In this section we compare 6 crystals of space group Imm2 that contain ruthenium. With PBEsol in VASP, we calculate their degree of spin polarisation near the Fermi level, density of states near the Fermi level, volume per atom and net spin moment per atom, which the table lists.

| crystal | degree of spin polarisation (%) | DOS within 0.2 eV of the Fermi level (states/eV per atom) | volume per atom (Å³) | net moment per atom (μB) |
|---|---|---|---|---|
| ZrRuSnPbO6 | 70.5 | 0.313 | 13.18 | 0.2 |
| KLaRu2O6 | 4.8 | 0.583 | 11.88 | 0.3 |
| SrRu2SnO6 | 32.0 | 0.644 | 11.83 | 0.2 |
| SrRu2PbO6 | 15.9 | 0.574 | 12.02 | 0.3 |
| CoRu3 | 5.4 | 1.065 | 12.58 | 0.1 |
| Co2CuRu | 11.9 | 1.287 | 11.43 | 0.7 |

Crystals with a higher density of states near the Fermi level tend to have a smaller volume per atom. Compared with KLaRu2O6, CoRu3 goes against the trend. It has a higher density of states near the Fermi level, 1.065 states/eV per atom instead of 0.583 states/eV per atom, and still its volume per atom of 12.58 Å³ is larger than the 11.88 Å³ of KLaRu2O6. At 1.287 states/eV per atom, the density of states near the Fermi level of Co2CuRu is the highest density of states near the Fermi level in the table. The lowest density of states near the Fermi level belongs to ZrRuSnPbO6, with 0.313 states/eV per atom.